We have now completed PET-MAD-S 1.6+D3(BJ) calculations in UPET 0.3.1 for 7 crystals of space group Cmmm, and the table below gives the resulting transverse speed of sound, lattice parameter c and volume per atom for each of them.

| crystal | transverse speed of sound (km/s) | c (Å) | volume per atom (Å³) |
|---|---|---|---|
| SiGeSn2O8 | 4.5 | 5.9946 | 10.197 |
| HfSiSn2O8 | 4.1 | 6.1718 | 10.947 |
| SiSn2PbO8 | 3.7 | 6.2743 | 11.269 |
| NbGaF8 | 2.8 | 5.6140 | 12.338 |
| NaBiS2 | 2.3 | 8.1265 | 23.323 |
| K2Ca2BrCl5 | 1.8 | 5.2996 | 31.224 |
| Rb2Ca2BrCl5 | 2.2 | 5.3281 | 31.340 |

There is a general tendency for the volume per atom to be smaller where the transverse speed of sound is higher, even if not every crystal follows it. This tendency does not hold everywhere. Rb2Ca2BrCl5 has a higher transverse speed of sound than K2Ca2BrCl5 (2.2 km/s against 1.8 km/s), yet its volume per atom of 31.340 Å³ is larger than the 31.224 Å³ of K2Ca2BrCl5. The transverse speed of sound ranges from 1.8 km/s for K2Ca2BrCl5 up to 4.5 km/s for SiGeSn2O8. For the rest of the table the mean transverse speed of sound is 2.3 km/s, whereas for the 3 crystals that contain oxygen it is 4.1 km/s.